### Maximum atomic spin moment, degree of spin polarisation near the Fermi level and density of states near the Fermi level of crystals that contain silver

The maximum atomic spin moment, degree of spin polarisation near the Fermi level and density of states near the Fermi level listed here for 7 crystals that contain silver are calculated values. We obtained them with WC in FLEUR MaX-R8.1. Before these calculations, all structures had been relaxed with r2SCAN. No calculation went into the mean atomic mass. It is derived from the formula of each crystal.

```
crystal             mean atomic mass (u)  max. spin moment of an atom (μB)  degree of spin polarisation (%)  DOS within 0.2 eV of the Fermi level (states/eV per atom)
Ag2Mo (Immm)                       103.9                              0.58                            34.87                                                        1.0
VAg3 (Cu3Au type)                   93.6                              2.75                            34.26                                                        0.7
Ti2Cu5AgMo2 (P4mm)                  71.3                              0.22                             1.40                                                        0.5
MnAg3 (Cu3Au type)                  94.6                              4.09                            47.21                                                        0.6
Ti2Ta2Cu5Ag (P4mm)                  88.3                              0.23                             1.25                                                        0.7
Ti2Nb2Cu5Ag (P4mm)                  70.7                              0.22                             0.99                                                        0.8
Ti2Cu5AgW2 (P4mm)                   88.9                              0.22                             1.69                                                        0.5
```

Of the crystals in the table, 4 contain titanium. Their maximum atomic spin moment averages 0.22 μB, while the other crystals average 2.47 μB. Across the table, a higher mean atomic mass tends to go with a larger maximum atomic spin moment. Ag2Mo and VAg3 go against this tendency. Ag2Mo has the higher mean atomic mass of the two (103.9 u against 93.6 u), yet its maximum atomic spin moment (0.58 μB) is smaller than that of VAg3 (2.75 μB).